We calculate the elastic constant C12, volume per atom and elastic constant C44 of 8 crystals that contain phosphorus with PBE, using VASP, and collect the values in the table below.

| crystal | C12 (GPa) | volume per atom (Å³) | C44 (GPa) |
|---|---|---|---|
| KLi2PS4 (I-42m) | 24.97 | 21.902 | 16.85 |
| In5AsP4 (R3m) | 36.93 | 27.060 | 26.24 |
| Mg2CdPCl3 (P4/mmm) | 24.21 | 21.926 | 28.21 |
| Ga3In3AsP5 (P3m1) | 37.74 | 24.089 | 31.53 |
| Pd8PI (P-4) | 104.53 | 16.565 | 35.41 |
| GaIn3P4 (P-43m) | 47.46 | 24.951 | 45.53 |
| Li2TaPO6 (P4/m) | 130.94 | 9.710 | 106.16 |
| B2PN (P3m1) | 94.10 | 8.851 | 166.81 |

The elastic constant C44 ranges from 16.85 GPa for KLi2PS4 to 166.81 GPa for B2PN. A higher elastic constant C44 tends to go with a higher elastic constant C12 in this table. Counter to this tendency, the elastic constant C12 of Mg2CdPCl3 (24.21 GPa) is lower than that of KLi2PS4 (24.97 GPa), even though the elastic constant C44 of Mg2CdPCl3 is higher (28.21 GPa vs 16.85 GPa). Calculations of this kind do not show whether all of these crystals can be made, and some of them exist only on paper.